Crystals of space group Pm: formation energy and transverse speed of sound

Here are formation energy and transverse speed of sound for 15 crystals of space group Pm. The calculations used PBEsol and were carried out in the unnamed code.

```
crystal      formation energy (eV/atom)  transverse speed of sound (km/s)
Ba4Cl5F3                          -3.09                               1.6
Li6AsPO8                          -2.22                               3.7
MgZnBi4O12                        -1.03                               2.5
Si7Pb                              0.18                               3.3
Ga6SbAs2P3                        -0.30                               3.0
Al2In2BiAs3                       -0.17                               2.3
GdY3Sc4O12                        -3.63                               4.0
AlGaInB5N8                        -0.60                               4.9
Mg2Cd2TeS3                        -0.88                               2.0
HfTi2WSi4                         -0.64                               3.5
Al2Cu2SO3                         -1.60                               2.9
Zr2TiPdSi4                        -0.73                               2.7
Si5SnN8                           -0.89                               4.8
SiGeSn4N8                         -0.02                               2.8
Si7PbC8                            0.04                               5.8
```

The formation energy ranges from -3.63 eV/atom for GdY3Sc4O12 to 0.18 eV/atom for Si7Pb. The formation energy does not follow the transverse speed of sound in any clear way here. The mean formation energy is -2.12 eV/atom for the 4 crystals that contain oxygen. For the remaining crystals it is -0.65 eV/atom.